## Table of band gaps, crystals that contain arsenic

The table below lists the band gaps of 10 crystals that contain arsenic, calculated with G0W0@PBE in VASP. The crystal structures were relaxed beforehand with r2SCAN. The column for mean atomic mass requires no calculation of the kind described above. It is determined by the formula.

| crystal | structure | mean atomic mass (u) | band gap (eV) |
|---|---|---|---|
| Tl3AsSe2S | Cm | 125.44 | 1.231 |
| AlIn2As3 | I-4m2 | 80.23 | 0.938 |
| AlGa2InAs4 | P-42m | 72.62 | 1.154 |
| Al2Ga3InAs6 | P3m1 | 68.96 | 1.044 |
| Ga4As3P | Amm2 | 66.83 | 1.528 |
| Ga3As2P | Cm | 65.00 | 1.640 |
| Ga2AsP | Pmn2_1 | 61.34 | 1.836 |
| K2NaAsCl6 | Fm-3m | 38.88 | 4.926 |
| AsF3 | Fm-3m | 32.98 | 3.195 |
| Ca2AsH3O6 | P-62m | 21.17 | 3.024 |

Crystals with a larger band gap tend to have a lower mean atomic mass. Tl3AsSe2S and Al2Ga3InAs6 run against this tendency. Tl3AsSe2S has the larger band gap of the two (1.231 eV against 1.044 eV), yet its mean atomic mass is higher (125.44 u against 68.96 u). Taking the 3 crystals that contain indium as a group gives a mean band gap of 1.045 eV, compared with 2.483 eV for the rest of the table.